### Calculated maximum atomic spin moments for crystals that contain titanium

Below are calculated values of the maximum atomic spin moments for 10 crystals that contain titanium. The method throughout was HSE06, run in VASP. The crystal structures had been relaxed beforehand with PBEsol. No calculation was needed for the mean atomic mass, which is fixed by the formula.

\begin{tabular}{lrrr}
\hline
crystal & structure & mean atomic mass (u) & max. spin moment of an atom (μB) \\
\hline
Hf2TiWO8 & Pmmm & 59.72 & 1.666 \\
Hf2TiNbO8 & P2 & 52.15 & 0.783 \\
Ba2TiRuO6 & Pmm2 & 51.96 & 1.380 \\
Ti2TaVS8 & Cmm2 & 48.68 & 1.656 \\
TiFe2BiO6 & R3 & 46.45 & 4.113 \\
TiAl2BiO6 & P4/mmm & 40.68 & 0.971 \\
BaTiFe2O6 & R3 & 39.29 & 4.108 \\
TiVO4 & Pmmm & 27.13 & 1.046 \\
TiVO4 & Pmc2\_1 & 27.13 & 1.036 \\
TiVO4 & I4\_1md & 27.13 & 0.985 \\
\hline
\end{tabular}

Maximum atomic spin moment runs from 0.783 μB for Hf2TiNbO8 up to 4.113 μB for TiFe2BiO6. Sorting by maximum atomic spin moment does not bring the mean atomic mass into any recognisable order here. Maximum atomic spin moment hardly separates TiAl2BiO6 from TiVO4 (I4_1md) (0.971 μB and 0.985 μB), whereas mean atomic mass does so clearly (40.68 u and 27.13 u).